# Volume per atom and density of crystals of space group P6/mmm, calculated values

Using PBE in VASP 6.6.1, we calculated the volume per atom and density of 10 crystals of space group P6/mmm, which the table below summarizes. No calculation enters the mean atomic mass, which is fixed by the chemical formula.

```
crystal	mean atomic mass (u)	volume per atom (Å³)	density (g/cm³)
Li5Cl3	18	22.80	1.3
BeRhS3	42	19.47	3.5
AlB2As3	46	15.74	4.8
Cs2H3	54	41.73	2.1
Ga5N2	54	19.13	4.7
ScGa3Te	76	30.27	4.2
Be4Pt2Os	88	13.73	10.7
SnPb2O3	97	18.99	8.5
HfBr	129	25.37	8.5
Ru2Os	131	14.22	15.3
```

The density mostly decreases as the volume per atom increases. HfBr departs from this trend. Its volume per atom is larger than that of Ga5N2 (25.37 Å³ against 19.13 Å³), yet its density is higher (8.5 g/cm³ against 4.7 g/cm³).

HfBr is denser than Ga5N2 although its volume per atom is larger, because its mean atomic mass is higher (129 u against 54 u). Values of the volume per atom lie between 13.73 Å³, for Be4Pt2Os, and 41.73 Å³, for Cs2H3.